## Crystals of two elements: Fermi velocity, formation energy, c-axis Drude plasma energy and c-axis product of resistivity and mean free path

The table lists the Fermi velocity, formation energy, c-axis Drude plasma energy and c-axis product of resistivity and mean free path of 6 crystals of two elements. All values were calculated with PBEsol in VASP.

| crystal | mean Fermi velocity (×10⁵ m/s) | formation energy (eV/atom) | c-axis Drude plasma energy (eV) | c-axis product of resistivity and mean free path (×10⁻¹⁶ Ω m²) |
|---|---|---|---|---|
| NbMo3 (R-3m) | 7.5 | -0.077 | 7.8 | 7.6 |
| NiCu3 (P4/mmm) | 5.0 | 0.010 | 6.4 | 8.2 |
| CoAg (R-3m) | 3.2 | 0.451 | 6.4 | 8.7 |
| NbW3 (P4/mmm) | 8.0 | -0.064 | 7.4 | 8.9 |
| CoRh (P3m1) | 3.0 | 0.067 | 4.4 | 9.6 |
| TiC (rock salt) | 5.6 | -0.919 | 3.5 | 24.1 |

The formation energy tends to fall as the Fermi velocity rises. When the Fermi velocity is higher, the formation energy is mostly lower. NbW3 and TiC go against this trend. NbW3 has the higher Fermi velocity of the two, 8.0 ×10⁵ m/s against 5.6 ×10⁵ m/s. Yet its formation energy is higher: -0.064 eV/atom against -0.919 eV/atom. The lowest formation energy belongs to TiC (-0.919 eV/atom). The highest belongs to CoAg (0.451 eV/atom).